# The band gap and volume per atom of crystals of space group Cc

We report the calculated band gap and volume per atom of 11 crystals of space group Cc. All values come from HSE06 runs in VASP 6.6.1.

<table>
<tr><th>crystal</th><th>band gap (eV)</th><th>volume per atom (Å³)</th></tr>
<tr><td>Ag2HgSnTe3S</td><td>0.34</td><td>31.5</td></tr>
<tr><td>MgAg2SnTe3S</td><td>0.86</td><td>31.0</td></tr>
<tr><td>CdGeAsP</td><td>1.06</td><td>23.8</td></tr>
<tr><td>InCuTeS</td><td>1.12</td><td>25.8</td></tr>
<tr><td>CdSiAsP</td><td>1.86</td><td>22.5</td></tr>
<tr><td>Cu2SiS3</td><td>2.61</td><td>17.7</td></tr>
<tr><td>SbNO</td><td>2.69</td><td>20.9</td></tr>
<tr><td>In2S3</td><td>2.74</td><td>26.7</td></tr>
<tr><td>Ba2SO</td><td>3.68</td><td>28.9</td></tr>
<tr><td>AsNO</td><td>4.22</td><td>15.2</td></tr>
<tr><td>PNO</td><td>6.74</td><td>12.8</td></tr>
</table>

In most cases, the band gap is smaller where the volume per atom is larger. The trend does not hold for Ba2SO and CdSiAsP. Although the volume per atom of Ba2SO is larger (28.9 Å³ versus 22.5 Å³), its band gap, 3.68 eV, is larger than that of CdSiAsP, 1.86 eV. Going down the group for the varied element, the band gap decreases at every step (PNO 6.74 eV, AsNO 4.22 eV, SbNO 2.69 eV). The largest band gap belongs to PNO (6.74 eV), the smallest to Ag2HgSnTe3S (0.34 eV).